## Results for crystals of space group I4_1/amd: Poisson's ratio, Debye temperature, Young's modulus and density

Using UPET, the Poisson's ratio, Debye temperature, Young's modulus and density of 8 crystals of space group I4_1/amd were calculated with PET-MAD-S 1.6. The results are tabulated below.

```
crystal  Poisson's ratio  elastic Debye temperature (K)  Young's modulus (GPa)  density (g/cm³)
La2BiTe             0.31                          173.8                   55.4             7.19
WPbO4               0.38                          200.1                   47.7             7.28
NaAuS2              0.31                          231.6                   55.3             6.00
GaCuTe2             0.29                          238.4                   75.8             7.09
SrWO4               0.34                          270.7                   63.7             5.49
CaWO4               0.33                          323.8                   80.7             5.28
TiO2                0.37                          547.3                  143.3             3.90
ZrTiC2              0.20                          767.9                  389.8             5.76
```

Where the Debye temperature is higher, the density is usually lower. Not all crystals follow this pattern. For ZrTiC2, the Debye temperature is 767.9 K and thus higher than the 323.8 K of CaWO4, while the density of ZrTiC2 (5.76 g/cm³) is higher than that of CaWO4 (5.28 g/cm³). At the top of the range in density stands WPbO4 with 7.28 g/cm³. At the bottom stands TiO2 with 3.90 g/cm³. A mean density of 5.49 g/cm³ is found for the 4 crystals that contain oxygen. For the others, the mean is 6.51 g/cm³.